The table below lists the Young's modulus, elastic constant C12 and Poisson's ratio of 19 crystals of space group P4/nmm. All values were calculated with PET-OMat-S in UPET.

| crystal | Young's modulus (GPa) | C12 (GPa) | Poisson's ratio |
|---|---|---|---|
| TaVN | 337 | 216 | 0.291 |
| TaSN | 222 | 153 | 0.316 |
| TaPt | 218 | 239 | 0.339 |
| LaVBN | 184 | 152 | 0.272 |
| CoCu | 180 | 76 | 0.315 |
| LiScC2 | 175 | 85 | 0.203 |
| TaRh | 157 | 226 | 0.373 |
| ScTiSi | 128 | 88 | 0.280 |
| ThAs2 | 98 | 71 | 0.319 |
| ThSbTe | 88 | 66 | 0.290 |
| YMnAl | 77 | 31 | 0.294 |
| LaAuSb2 | 74 | 39 | 0.297 |
| ThBiTe | 72 | 68 | 0.316 |
| NaCuS | 66 | 24 | 0.278 |
| CaLiBi | 55 | 11 | 0.203 |
| LiAlGe | 51 | 26 | 0.285 |
| KMgAs | 43 | 9 | 0.223 |
| NaSrP | 30 | 2 | 0.290 |
| CsLiBr2 | 14 | 20 | 0.333 |

In the Young's modulus column, the top value is found for TaVN and the bottom value for CsLiBr2, 337 GPa and 14 GPa respectively. Crystals with a higher elastic constant C12 tend to have a higher Young's modulus as well. The elastic constant C12 of TaRh is higher than that of LaVBN, 226 GPa compared with 152 GPa, and still its Young's modulus is lower: 157 GPa for TaRh, 184 GPa for LaVBN. Likewise, the elastic constant C12 of TaPt is higher than that of TaVN, with 239 GPa against 216 GPa, while the Young's modulus of TaPt is lower, at 218 GPa against 337 GPa. If only the 3 crystals that contain nitrogen are taken, the mean Young's modulus is 248 GPa. For the crystals that remain it is 95 GPa.